This table gives calculated band gap and elastic constant C12 for 6 crystals that contain strontium. The method is PBEsol, and the calculations were done in Quantum ESPRESSO 7.5.

| crystal | structure | band gap (eV) | C12 (GPa) |
|---|---|---|---|
| SrAg2Si2 | I4/mmm | 0.0 | 34 |
| SrCd2Si2 | I4/mmm | 0.0 | 33 |
| Sr2AuP | Heusler | 0.5 | 22 |
| SrH2 | fluorite | 0.5 | 21 |
| CsSr2AsI2 | P-6m2 | 0.6 | 17 |
| SrAl2Te4 | I422 | 1.3 | 20 |

Where the elastic constant C12 is higher, the band gap is mostly smaller. Compare SrAl2Te4 with CsSr2AsI2. With 20 GPa against 17 GPa, SrAl2Te4 has the higher elastic constant C12. Its band gap, however, is larger, at 1.3 eV against 0.6 eV.